We report the substitution energy and change in volume per atom of 16 point defects in crystals that contain bismuth, calculated at the PET-MAD-S 1.6 level with UPET 0.3.1.

| crystal | crystal structure | defect | substitution energy (eV) | change in volume (%) |
|---|---|---|---|---|
| Al3GaBiSb3 | Pmm2 | Sn-doped, cell of 32 atoms | 0.5 | 1.2 |
| NaBi | P4/mmm | Cd-doped, cell of 32 atoms | 0.4 | -0.5 |
| Ga3BiAs2 | Cm | Al-doped, cell of 24 atoms | -0.1 | 0.0 |
| La2Bi | I4/mmm | Ta-doped, cell of 30 atoms | 4.5 | -3.1 |
| Nb6BiSb | Pm-3 | Sn-doped, cell of 32 atoms | 0.5 | 0.1 |
| Bi2SbSe3 | P-3m1 | Pb-doped, cell of 24 atoms | -1.2 | 1.5 |
| ThBiSe | P4/nmm | Zr-doped, cell of 24 atoms | 1.7 | 0.2 |
| AlGaBi2 | P-4m2 | Ge-doped, cell of 32 atoms | 0.6 | 0.5 |
| Th2Sn3Bi3 | R-3m | Al-doped, cell of 32 atoms | 0.0 | -0.1 |
| Ca4InBi | P4mm | Na-doped, cell of 24 atoms | 0.7 | 0.3 |
| CsBi2 | cubic Laves | Cd-doped, cell of 24 atoms | 0.2 | -0.4 |
| Au2Bi | cubic Laves | Sb-doped, cell of 24 atoms | 0.5 | -0.5 |
| CaHgBi | half-Heusler | Cd-doped, cell of 24 atoms | 0.1 | 0.3 |
| Mg3Bi2 | P-3m1 | Cu-doped, cell of 30 atoms | 2.1 | -1.4 |
| ZnSiBiAs | R3m | S-doped, cell of 28 atoms | -0.4 | -0.1 |
| In2Ag3BiO6 | C2/m | Al-doped, cell of 36 atoms | -3.2 | -3.2 |

The substitution energy does not follow the change in volume per atom in any obvious way here. Ta-doped La2Bi shows the highest substitution energy in the table, at 4.5 eV, while Al-doped In2Ag3BiO6 shows the lowest, at -3.2 eV. The defects carry no charge, and their energies are taken relative to the pure elements as the source and sink of atoms.